## Crystals that contain tellurium: calculated Fermi velocities

For 10 crystals that contain tellurium, the table reports Fermi velocities as obtained from calculations with PW91. These calculations were carried out in FLEUR MaX-R8.1. Before these calculations, all structures had been relaxed with PBE. Unlike the other columns, the mean atomic mass comes from the formula alone.

```
crystal,mean Fermi velocity (×10⁵ m/s),mean atomic mass (u)
Eu2TeS (P4/mmm),1.3,115.9
LiGaTe2 (R-3m),4.4,83.0
Cd2TeSe (R-3m),4.5,107.8
CdTe (rock salt),5.3,120.0
AlInTe2 (R-3m),6.9,99.3
AlAuTe2 (R-3m),7.2,119.8
HgTe (rock salt),7.6,164.1
GaAuTe2 (R-3m),8.3,130.5
InTe (rock salt),9.3,121.2
BiTe (rock salt),11.5,168.3
```

The Fermi velocity ranges from 1.3 ×10⁵ m/s for Eu2TeS to 11.5 ×10⁵ m/s for BiTe. Crystals with a higher Fermi velocity tend to have a higher mean atomic mass. The trend does not hold for AlInTe2 relative to Eu2TeS. The Fermi velocity is higher for AlInTe2 (6.9 ×10⁵ m/s) than for Eu2TeS (1.3 ×10⁵ m/s). The mean atomic mass of AlInTe2 (99.3 u) is nonetheless lower than that of Eu2TeS (115.9 u). A further exception is InTe, which has a higher Fermi velocity than HgTe (9.3 ×10⁵ m/s against 7.6 ×10⁵ m/s). Its mean atomic mass, however, is lower, at 121.2 u against 164.1 u.